# Table of density, degree of spin polarisation near the Fermi level and volume per atom for crystals that contain cobalt

Here we look at 11 crystals that contain cobalt. Their density, degree of spin polarisation near the Fermi level and volume per atom were calculated with PBE in GPAW and are given in the table. The column with the mean atomic mass needs no calculation, since the formula fixes it.

| crystal | density (g/cm³) | degree of spin polarisation (%) | volume per atom (Å³) | mean atomic mass (u) |
|---|---|---|---|---|
| CoAg2Sn (Heusler) | 9.20 | 63 | 17.74 | 98 |
| Co2Cu4PtRu (P4mm) | 11.10 | 28 | 12.50 | 84 |
| Fe3Co2Pt (P4/mmm) | 10.71 | 55 | 12.41 | 80 |
| CoCu2Sn (P4/mmm) | 9.19 | 9 | 13.77 | 76 |
| MnCoNiSn (F-43m) | 8.79 | 46 | 13.75 | 73 |
| ZrCo6Mo (Pmm2) | 9.09 | 36 | 12.35 | 68 |
| MnCoSe (half-Heusler) | 7.18 | 97 | 14.86 | 64 |
| MnCo3 (P2/m) | 8.32 | 46 | 11.56 | 58 |
| FeCo2 (CdI2 type) | 8.50 | 64 | 11.31 | 58 |
| TiNbAl2Co4 (P4/mmm) | 6.95 | 94 | 12.86 | 54 |
| AlCo2Cu (P4/mmm) | 7.47 | 73 | 11.58 | 52 |

The highest degree of spin polarisation near the Fermi level belongs to MnCoSe (97 %). The lowest degree of spin polarisation near the Fermi level belongs to CoCu2Sn (9 %). As a rule of thumb for this table, the degree of spin polarisation near the Fermi level is lower in crystals whose density is higher. Fe3Co2Pt and ZrCo6Mo go against this. Although Fe3Co2Pt has the higher density of the two, 10.71 g/cm³ against 9.09 g/cm³, its degree of spin polarisation near the Fermi level is higher, 55 % against 36 %. Among the crystals that contain copper, 3 in all, the mean degree of spin polarisation near the Fermi level is 37 %, while the remaining crystals average 63 %. The density is almost identical for CoAg2Sn and CoCu2Sn, 9.20 g/cm³ against 9.19 g/cm³, yet their degrees of spin polarisation near the Fermi level differ clearly, 63 % against 9 %.